For 13 indium vacancies, maximum shift of a host atom and defect formation energy were calculated with r2SCAN using VASP. The results are tabulated below.

| crystal | crystal structure | defect | max. shift of a host atom (Å) | defect formation energy (eV) |
|---|---|---|---|---|
| La3InN | Pm-3m | In vacancy, cell of 39 atoms | 0.08 | 3.8 |
| AlInSbP | R3m | In vacancy, cell of 27 atoms | 0.11 | 4.1 |
| ScInN2 | R-3m | In vacancy, cell of 27 atoms | 0.13 | 5.2 |
| Sc3AlIn2N6 | P4mm | In vacancy (site 2 of 2), cell of 47 atoms | 0.14 | 4.8 |
| In5Sn | R32 | In vacancy (next to 9 In and 3 Sn), cell of 23 atoms | 0.17 | 0.3 |
| YIn3N4 | Pm-3m | In vacancy, cell of 31 atoms | 0.20 | 4.2 |
| Al3In2Sb3P2 | R3m | In vacancy (next to 4 P), cell of 29 atoms | 0.22 | 4.1 |
| InN | zinc blende | In vacancy, cell of 31 atoms | 0.24 | 6.2 |
| Y3ScIn2N6 | Pmmm | In vacancy, cell of 23 atoms | 0.33 | 4.2 |
| InAlSb2 | P-4m2 | In vacancy, cell of 31 atoms | 0.39 | 3.0 |
| AlIn7Sb2As6 | Pm | In vacancy (site 1 of 7), cell of 31 atoms | 0.39 | 3.5 |
| GaIn3P4 | Cm | In vacancy (site 1 of 3), cell of 31 atoms | 0.41 | 4.4 |
| In6Sb5As | P3m1 | In vacancy (site 1 of 6), cell of 35 atoms | 0.43 | 2.7 |

- No clear link between the defect formation energy and the maximum shift of a host atom appears here.
- The defect formation energy is highest for the In vacancy in InN, at 6.2 eV, and lowest for the In vacancy in In5Sn, at 0.3 eV.
- The 6 crystals that contain nitrogen have a mean defect formation energy of 4.7 eV, the others one of 3.2 eV.

Defect energies are for neutral defects, with atoms exchanged with the pure elements.